# Table of maximum atomic spin moment and density of states near the Fermi level for crystals that contain oxygen

This section reports maximum atomic spin moment and density of states near the Fermi level of 8 crystals that contain oxygen, computed with LDA in Quantum ESPRESSO. The column of mean atomic mass is included for reference and is determined by composition alone.

| crystal | structure | max. spin moment of an atom (μB) | DOS within 0.2 eV of the Fermi level (states/eV per atom) | mean atomic mass (u) |
|---|---|---|---|---|
| TiNbO4 | I-4m2 | 0.000 | 0.68 | 34.1 |
| TiNbO4 | P-4m2 | 0.330 | 0.79 | 34.1 |
| SrRuO3 | I4/mcm | 0.501 | 0.77 | 47.3 |
| La2TiVO6 | Fm-3m | 0.664 | 0.45 | 47.3 |
| La2CoRuO6 | Fm-3m | 1.473 | 0.54 | 53.4 |
| SrFeO2 | P4/mmm | 2.150 | 0.44 | 43.9 |
| MnGeO4 | Cmmm | 2.301 | 0.08 | 31.9 |
| Ca2FeCoO6 | Fm-3m | 2.368 | 0.37 | 29.1 |

The highest density of states near the Fermi level in the table belongs to TiNbO4 (P-4m2) (0.79 states/eV per atom), the lowest to MnGeO4 (0.08 states/eV per atom). There is a tendency for the density of states near the Fermi level to be lower in crystals whose maximum atomic spin moment is larger, with some exceptions. The tendency does not hold for TiNbO4 (P-4m2) compared with TiNbO4 (I-4m2). With a larger maximum atomic spin moment (0.330 μB, against 0.000 μB for TiNbO4 (I-4m2)), TiNbO4 (P-4m2) has a higher density of states near the Fermi level, 0.79 states/eV per atom against 0.68 states/eV per atom.

Not all of these crystals are known to be obtainable, and calculations of this kind cannot settle this. Some exist only on paper.